Computed minimum direct gap and ionisation energy for films with (11-20) faces that contain arsenic

Using VASP, I obtained the minimum direct gap and ionisation energy of 6 films with (11-20) faces that contain arsenic at the PBE+D3 level. These calculated values are listed in the table. Before these calculations, I had relaxed all structures with PBE.

```
crystal          crystal structure    film  minimum direct gap (eV)  ionisation energy (eV)
Ga2SbAs(11-20)                 R3m   8.5 Å                    0.832                    4.72
Al2AsP(11-20)                  R3m  11.9 Å                    1.532                    5.48
AlGa2As3(11-20)               P3m1  10.2 Å                    1.120                    5.05
Al3As2P(11-20)                P3m1   8.0 Å                    1.426                    5.47
GaInSbAs(11-20)               P3m1   4.4 Å                    1.479                    5.20
Al2BiAs(11-20)                P3m1   8.6 Å                    1.180                    4.70
```

The calculated minimum direct gap is smallest for Ga2SbAs(11-20), with 0.832 eV, and largest for Al2AsP(11-20), with 1.532 eV. Crystals with a higher ionisation energy tend to have a larger minimum direct gap as well, although the trend is not strict. This does not hold for Ga2SbAs(11-20) and Al2BiAs(11-20). Although Ga2SbAs(11-20) has the higher ionisation energy (4.72 eV against 4.70 eV), its minimum direct gap (0.832 eV) is smaller than that of Al2BiAs(11-20) (1.180 eV). With ionisation energies of 4.72 eV and 4.70 eV, Ga2SbAs(11-20) and Al2BiAs(11-20) are almost alike in this respect. Their minimum direct gaps, however, are distinctly different: 0.832 eV and 1.180 eV.